**Minimum direct gap and extinction coefficient at 193 nm of crystals of space group Fm-3m**

Listed are 9 crystals of space group Fm-3m. For each, minimum direct gap and extinction coefficient at 193 nm were calculated with r2SCAN, using VASP.

\begin{tabular}{lrr}
\hline
crystal & minimum direct gap (eV) & extinction coefficient at 193 nm \\
\hline
ScTaSn2O6 & 2.2 & 2.31 \\
TaAlSn2O6 & 2.2 & 2.29 \\
TaInSn2O6 & 2.3 & 2.10 \\
TiSnF6 & 2.7 & 1.67 \\
LaTaSn2O6 & 1.6 & 1.66 \\
Ba2TaAsO6 & 2.6 & 1.45 \\
Sr2TaAlO6 & 4.1 & 0.83 \\
TiSnCl6 & 1.7 & 0.83 \\
TiSnBr6 & 1.5 & 0.43 \\
\hline
\end{tabular}

Minimum direct gap and extinction coefficient at 193 nm show no clear relation in this table. Extinction coefficient at 193 nm ranges from 0.43 for TiSnBr6 to 2.31 for ScTaSn2O6.